GPAW calculations with r2SCAN give the volume per atom, density and formation energy listed here for 17 crystals of space group P2/m.

| crystal | volume per atom (Å³) | density (g/cm³) | formation energy (eV/atom) |
|---|---|---|---|
| Hf2VC3 | 11.41 | 10.77 | -0.82 |
| Sn3Pb5Se8 | 28.57 | 7.35 | -0.57 |
| TiNbC2 | 10.72 | 6.38 | -0.90 |
| NiPdIrRuSi8 | 14.81 | 6.38 | -0.34 |
| NiPd2IrSi8 | 15.03 | 6.34 | -0.29 |
| ZrTi2N3 | 10.43 | 6.07 | -1.88 |
| CoNiRu2Si8 | 13.86 | 5.44 | -0.32 |
| NbCuBr2F | 20.65 | 5.39 | -0.87 |
| Al5Cd3 | 18.78 | 5.22 | 0.18 |
| LaYCu2O4 | 16.70 | 5.21 | -2.52 |
| Ti4Si3Ge | 14.86 | 4.87 | -0.51 |
| Ti8CN3 | 12.53 | 4.83 | -1.28 |
| InCdS2Cl | 24.13 | 4.50 | -0.77 |
| GaCdS2Cl | 23.10 | 4.05 | -0.71 |
| TiAl | 16.13 | 3.85 | -0.37 |
| Al5Ni | 14.54 | 3.68 | -0.15 |
| AlCdS2Cl | 22.85 | 3.47 | -0.95 |

No clear trend links the formation energy to the volume per atom in these crystals. Replacing one element by the next in its group does not shift the formation energy steadily: AlCdS2Cl -0.95 eV/atom, GaCdS2Cl -0.71 eV/atom, InCdS2Cl -0.77 eV/atom. The 4 crystals that contain nickel have a mean formation energy of -0.28 eV/atom, the others one of -0.92 eV/atom.